**Crystals that contain nickel: volume per atom, formation energy and Fermi velocity**

I ran PBE calculations in VASP for 11 crystals that contain nickel, and the table collects the resulting volume per atom, formation energy and Fermi velocity. I include the mean atomic mass for reference. It depends only on the formula. I should add that calculations of this kind say nothing about whether every one of these crystals can be made. Some exist only on paper.

| crystal | structure | mean atomic mass (u) | volume per atom (Å³) | formation energy (eV/atom) | mean Fermi velocity (×10⁵ m/s) |
|---|---|---|---|---|---|
| TiNiRuW | F-43m | 97.87 | 14.320 | -0.10 | 2.1 |
| CoNiRu | Imm2 | 72.90 | 11.681 | 0.12 | 2.4 |
| MnFeCoNi | P4mm | 57.10 | 11.876 | -0.02 | 2.4 |
| Ni2ReSn | Heusler | 105.58 | 14.191 | 0.29 | 2.4 |
| Mn2CoNi | P4/mmm | 56.88 | 12.124 | -0.04 | 2.7 |
| Nb2CoNi | Pmmm | 75.86 | 14.171 | -0.11 | 3.6 |
| Al2NiRu | P4/mmm | 53.43 | 12.902 | -0.69 | 5.3 |
| ZnNi2Cu | Heusler | 61.58 | 11.718 | -0.12 | 5.7 |
| NiAuBi2 | P-3m1 | 168.41 | 23.141 | -0.06 | 6.1 |
| AlGaNi2 | P4/mmm | 53.52 | 12.252 | -0.51 | 6.9 |
| ZnNiCuPd | F-43m | 73.51 | 12.959 | -0.22 | 7.0 |

Of all the crystals in the table, NiAuBi2 has the largest volume per atom, 23.141 Å³. The smallest volume per atom, 11.681 Å³, belongs to CoNiRu. The mean atomic mass and the volume per atom largely move in step: the higher the one, the larger the other, as a rule. CoNiRu and Al2NiRu break the pattern. With 72.90 u, CoNiRu has the higher mean atomic mass (against 53.43 u for Al2NiRu), while its volume per atom of 11.681 Å³ is smaller than the 12.902 Å³ of Al2NiRu. A further case is ZnNi2Cu compared with AlGaNi2. Here ZnNi2Cu has the higher mean atomic mass (61.58 u, against 53.52 u for AlGaNi2), and still its volume per atom of 11.718 Å³ is smaller than the 12.252 Å³ I obtained for AlGaNi2.